The lattice parameter b, formation energy and lattice parameter a of 6 crystals of space group Fdd2 that contain oxygen in this table come from MACE-MPA-0 calculations in MACE. The mean atomic mass follows directly from the composition and was not calculated.

| crystal | b (Å) | formation energy (eV/atom) | a (Å) | mean atomic mass (u) |
|---|---|---|---|---|
| Sc2O3 | 14.72 | -3.55 | 10.0800 | 27.6 |
| P2O5 | 16.64 | -2.14 | 8.1489 | 20.3 |
| RbPH2O4 | 10.89 | -2.01 | 10.9920 | 22.8 |
| In2O3 | 15.14 | -1.60 | 10.4695 | 55.5 |
| Au2O3 | 13.12 | -0.18 | 10.6747 | 88.4 |
| Ag2O3 | 13.33 | -0.09 | 10.8075 | 52.7 |

Ag2O3 has the highest formation energy in the table, -0.09 eV/atom, and Sc2O3 the lowest, -3.55 eV/atom. Crystals with a higher formation energy mostly have a higher mean atomic mass as well. Compare P2O5 and Sc2O3: the formation energy is higher for P2O5 (-2.14 eV/atom, against -3.55 eV/atom), but the mean atomic mass is lower (20.3 u, against 27.6 u).